Calculated mean nearest-neighbour distance and formation energy of crystals of space group Cmmm

Below are 14 crystals of space group Cmmm with their mean nearest-neighbour distance and formation energy. Every value comes from a PBEsol calculation in VASP 6.6.1.

| crystal | mean nearest-neighbour distance (Å) | formation energy (eV/atom) |
|---|---|---|
| Ag3Rh | 2.7580 | 0.175 |
| InAg3 | 2.8119 | 0.067 |
| AgPd3 | 2.7449 | -0.021 |
| FeCoNi2 | 2.4410 | -0.034 |
| EuAg4Au | 2.8393 | -0.238 |
| Ti4Al3Si | 2.7523 | -0.482 |
| ScNi2Pt3 | 2.5447 | -0.504 |
| Ce2GaSb4As | 3.0979 | -0.590 |
| Al8CoNiRh2Ru4 | 2.5298 | -0.772 |
| MgBi2O6 | 2.0813 | -1.301 |
| ZrTiS4 | 2.4264 | -1.329 |
| NbWO4 | 1.9915 | -2.290 |
| Zr2HfSn3O9 | 2.1241 | -2.468 |
| ZrHf3O8 | 2.1740 | -3.594 |

As a rule, though not without exceptions, a higher formation energy goes with a larger mean nearest-neighbour distance in this table. Compare AgPd3 with Ce2GaSb4As: a higher formation energy for AgPd3 (-0.021 eV/atom against -0.590 eV/atom) comes with a smaller mean nearest-neighbour distance (2.7449 Å against 3.0979 Å).

The highest formation energy belongs to Ag3Rh (0.175 eV/atom), the lowest formation energy to ZrHf3O8 (-3.594 eV/atom). A mean formation energy of -2.413 eV/atom holds for the 4 crystals that contain oxygen, against -0.373 eV/atom for the rest.